### Computed net spin moments per atom for crystals that contain vanadium

For this table we took 10 crystals that contain vanadium and ran PBE+U calculations in VASP to get their net spin moments per atom. The mean atomic mass column came from the formulas, not from the calculations.

```
crystal	structure	net moment per atom (μB)	mean atomic mass (u)
VAg5O4	Pmn2_1	0.000	65.4
VCuBiO4	P4_322	0.143	55.4
Sr2LuVO6	Fm-3m	0.000	49.7
VCoAg2O4	P2/c	0.500	48.7
Cs2VGe3O9	P6_3/m	0.000	45.2
Cs2Li3VO4	Ibam	0.200	40.2
LiVCdO4	P4_322	0.000	33.5
SrV4O10	P-1	0.133	30.1
CaV2O4	Pnma	0.000	29.4
V2Cr4O13	Fmmm	0.421	27.3
```

The net spin moments per atom and mean atomic masses in the table did not line up in any clear way.